The table lists bulk modulus, volume per atom, shear modulus and elastic constant C11 for 8 crystals that contain silver. We compute every value with SevenNet-0, running SevenNet 0.13.0.

| crystal | structure | bulk modulus (GPa) | volume per atom (Å³) | shear modulus (GPa) | C11 (GPa) |
|---|---|---|---|---|---|
| AgMo7 | Im-3m | 219 | 16.00 | 32 | 263.7 |
| Al2CuAg | R3m | 107 | 15.36 | 30 | 136.2 |
| NaNb2AgO6 | R3 | 107 | 12.73 | 30 | 174.0 |
| NiCu2Ag | I4/mmm | 130 | 13.08 | 26 | 152.0 |
| AlAg | R-3m | 95 | 16.96 | 17 | 101.1 |
| Ga2CuAgSe4 | I-4 | 52 | 24.18 | 16 | 66.9 |
| AlNiAgRu | F-43m | 138 | 14.22 | 12 | 140.4 |
| In8Ag3Au | Pm-3m | 43 | 25.31 | 7 | 52.4 |

- In8Ag3Au has the largest volume per atom in the table, 25.31 Å³, and NaNb2AgO6 has the smallest, 12.73 Å³.
- The table shows a clear tendency. Crystals whose volume per atom is larger mostly have an elastic constant C11 that is lower.
- Not every pair follows it. AgMo7 has a volume per atom of 16.00 Å³ and NiCu2Ag one of 13.08 Å³, but the elastic constant C11 of AgMo7 is 263.7 GPa, which is higher than the 152.0 GPa of NiCu2Ag.